**Crystals that contain nickel: elastic constant C33, Fermi velocity and shear modulus**

This page lists the elastic constant C33, Fermi velocity and shear modulus of 10 crystals that contain nickel. I calculated all values with PBEsol in the unnamed plane-wave code.

\begin{tabular}{lrrr}
\hline
crystal & C33 (GPa) & mean Fermi velocity (×10⁵ m/s) & shear modulus (GPa) \\
\hline
NbAl2Ni (I-4m2) & 200.39 & 2.88 & 49 \\
NiPd2Sn (P4/mmm) & 259.10 & 1.76 & 73 \\
CoNiCuMo (I-4m2) & 352.60 & 2.86 & 91 \\
NiCu2Ag (P4mm) & 172.81 & 5.02 & 46 \\
MnFeNi (P3m1) & 558.93 & 2.81 & 146 \\
NiCu2Pt (P4/mmm) & 263.57 & 2.64 & 70 \\
FeNi2 (I4/mmm) & 319.15 & 3.58 & 101 \\
InNi2Cu (I4/mmm) & 202.71 & 6.54 & 61 \\
AlNiRuMo (P4mm) & 290.99 & 3.71 & 110 \\
BaNiCu2 (R3m) & 104.59 & 4.75 & 25 \\
\hline
\end{tabular}

Where the elastic constant C33 is higher, the shear modulus is usually higher too. CoNiCuMo does not fit the trend. Compared with AlNiRuMo, its elastic constant C33 is higher (352.60 GPa against 290.99 GPa), while its shear modulus is lower (91 GPa against 110 GPa). Of all entries, MnFeNi has the highest shear modulus, at 146 GPa, and BaNiCu2 has the lowest, at 25 GPa.